Calculated effective electron mass, ionisation energy and band gap of single layers

Calculations with PBEsol in ABINIT provide the effective electron mass, ionisation energy and band gap of the 8 single layers shown in the table below. The geometries were not optimised in this step, having previously been relaxed with PBE.

| crystal | electron mass (mₑ) | ionisation energy (eV) | band gap (eV) |
|---|---|---|---|
| GaN | 0.2 | 5.4 | 2.160 |
| CuCl | 0.5 | 5.7 | 1.465 |
| AlN | 0.5 | 5.4 | 2.925 |
| InBr | 0.3 | 5.1 | 2.327 |
| CuBr | 0.4 | 5.3 | 1.506 |
| CuI | 0.3 | 4.8 | 2.043 |
| InI | 0.2 | 4.9 | 2.068 |
| BN | 0.9 | 5.9 | 4.602 |

A mean effective electron mass of 0.5 mₑ is found for the 3 crystals that contain nitrogen, as against 0.3 mₑ for the rest of the table. A larger effective electron mass is, for the most part, accompanied by a higher ionisation energy. InBr departs from this trend. Its effective electron mass is larger than that of GaN (0.3 mₑ against 0.2 mₑ), yet its ionisation energy is lower (5.1 eV against 5.4 eV).